Films with (11-20) faces: work function, density of states near the Fermi level and net spin moment per atom

For 11 films with (11-20) faces the table gives work function, density of states near the Fermi level and net spin moment per atom, each value calculated at the PBE level with GPAW.

| crystal | crystal structure | film | work function (eV) | DOS within 0.2 eV of the Fermi level (states/eV per atom) | net moment per atom (μB) |
|---|---|---|---|---|---|
| MnCrTe2(11-20) | P-3m1 | 4.2 Å | 4.421 | 0.904 | 2.024 |
| FeCoNi(11-20) | P3m1 | 4.0 Å | 4.760 | 1.013 | 1.776 |
| FeNi(11-20) | R-3m | 5.0 Å | 4.289 | 1.101 | 1.755 |
| CoRh(11-20) | WC type | 4.0 Å | 4.479 | 1.354 | 1.451 |
| Cr2SbAs(11-20) | P-6m2 | 7.6 Å | 4.649 | 0.631 | 1.449 |
| MnCoS2(11-20) | R-3m | 5.3 Å | 4.317 | 0.554 | 1.188 |
| MnAlNi(11-20) | P6_3/mmc | 6.2 Å | 4.723 | 0.941 | 1.182 |
| CoRh2(11-20) | – | 8 Å, Co at the surface | 4.401 | 1.837 | 1.095 |
| Co3Ge2(11-20) | P-6m2 | 3.9 Å | 4.722 | 1.264 | 0.680 |
| TaFeN2(11-20) | P-6m2 | 8.8 Å | 3.991 | 0.456 | 0.607 |
| Ni2H(11-20) | R-3m | 5.1 Å | 4.596 | 1.480 | 0.276 |

Knowing the work function of a crystal here doesn't tell you much about its density of states near the Fermi level, since the two aren't related in any obvious way. Of all the crystals here, the density of states near the Fermi level is highest for CoRh2(11-20) (1.837 states/eV per atom) and lowest for TaFeN2(11-20) (0.456 states/eV per atom).